### Crystals of space group Pna2_1: band gap and volume per atom

For 9 crystals of space group Pna2_1, the band gap and volume per atom were calculated with PBEsol. The calculations were done in the unnamed plane-wave code. The table shows the results. Unlike the other values, the mean atomic mass is not a result of the calculations. It is taken from the formula.

```
crystal  mean atomic mass (u)  band gap (eV)  volume per atom (Å³)
InAlN2                   42.5           1.59                12.705
CdGeN2                   53.3           1.06                13.035
MgGeN2                   31.2           2.74                11.792
CdP2                     58.1           1.34                22.811
Ga2O3                    37.5           2.34                10.216
Sc2O3                    27.6           4.22                12.151
Al2O3                    20.4           4.95                 9.043
NaGaO2                   31.2           2.91                13.196
CdHgS2                   94.3           0.28                25.026
```

In most cases, a higher mean atomic mass goes with a larger volume per atom. Comparing InAlN2 and NaGaO2 shows an exception. The mean atomic mass is higher for InAlN2 (42.5 u) than for NaGaO2 (31.2 u). The volume per atom, however, is smaller for InAlN2 (12.705 Å³) than for NaGaO2 (13.196 Å³).